# Computed effective hole mass, mean nearest-neighbour distance and band gap of crystals that contain zinc

Using the unnamed code at the PBE level, we obtain the effective hole mass, mean nearest-neighbour distance and band gap of 13 crystals that contain zinc, listed in the table.

| crystal | structure | hole mass (mₑ) | mean nearest-neighbour distance (Å) | band gap (eV) |
|---|---|---|---|---|
| Mg2ZnGeO4 | Amm2 | 2.2 | 2.01 | 1.328 |
| Sc3Zn2GaO8 | R-3m | 1.5 | 2.04 | 2.871 |
| MgZn5Al3GaO12 | Cm | 1.4 | 1.95 | 1.750 |
| ZnPbSeS | R3m | 1.2 | 2.50 | 1.151 |
| Ca2ZnCdO4 | Cm | 1.0 | 2.12 | 1.592 |
| MgZnO2 | Cm | 0.9 | 1.99 | 1.879 |
| ZnPbTeSe | R3m | 0.6 | 2.68 | 0.944 |
| Mg2ZnSe2S | I-4m2 | 0.5 | 2.49 | 2.047 |
| ZnS | zinc blende | 0.4 | 2.36 | 2.015 |
| ZnBeTeSe | P3m1 | 0.3 | 2.36 | 1.308 |
| Mg2ZnCdTe4 | P1 | 0.3 | 2.75 | 1.339 |
| Li4Zn4AsP3 | P-43m | 0.2 | 2.50 | 1.057 |
| ZnCd4Se5 | Imm2 | 0.2 | 2.60 | 0.554 |

The largest value of the mean nearest-neighbour distance belongs to Mg2ZnCdTe4 (2.75 Å) and the smallest to MgZn5Al3GaO12 (1.95 Å). In most cases a larger mean nearest-neighbour distance comes with a smaller effective hole mass. A comparison of ZnPbTeSe and ZnBeTeSe runs against this tendency. ZnPbTeSe has the larger mean nearest-neighbour distance of the two (2.68 Å against 2.36 Å), while its effective hole mass (0.6 mₑ) is larger than that of ZnBeTeSe (0.3 mₑ). The mean nearest-neighbour distance barely separates Mg2ZnGeO4 (2.01 Å) from MgZnO2 (1.99 Å), while the effective hole mass does: 2.2 mₑ against 0.9 mₑ. Band gaps from PBE usually come out smaller than measured ones.